The density of states near the Fermi level, formation energy, Fermi velocity and mean nearest-neighbour distance of crystals of space group P-3m1

The table below lists the calculated density of states near the Fermi level, formation energy, Fermi velocity and mean nearest-neighbour distance of 11 crystals of space group P-3m1. All values were obtained with optB88-vdW in CP2K 2026.2.

| crystal | DOS within 0.2 eV of the Fermi level (states/eV per atom) | formation energy (eV/atom) | mean Fermi velocity (×10⁵ m/s) | mean nearest-neighbour distance (Å) |
|---|---|---|---|---|
| TiTaN2 | 0.569 | -1.50 | 3.39 | 2.181 |
| HfTaN2 | 0.420 | -1.45 | 4.73 | 2.251 |
| ZrTaN2 | 0.412 | -1.44 | 4.87 | 2.246 |
| AlAuTe2 | 0.394 | -0.09 | 5.91 | 2.929 |
| IrRu | 0.918 | -0.02 | 5.13 | 2.667 |
| RhRu | 1.080 | -0.01 | 4.38 | 2.656 |
| CaLa2Sc | 1.372 | 0.09 | 1.89 | 3.500 |
| RuMo | 0.943 | 0.11 | 4.29 | 2.696 |
| CaLa2Zr | 1.239 | 0.17 | 2.60 | 3.451 |
| CaLa2Hf | 1.254 | 0.20 | 2.65 | 3.442 |
| CaLa2Ti | 1.503 | 0.30 | 2.20 | 3.339 |

Broadly speaking, Fermi velocity and density of states near the Fermi level move in opposite directions in this table. The tendency does not hold everywhere. For IrRu, the Fermi velocity is 5.13 ×10⁵ m/s, above the 4.73 ×10⁵ m/s of HfTaN2, but the density of states near the Fermi level of IrRu, 0.918 states/eV per atom, is higher than that of HfTaN2, 0.420 states/eV per atom.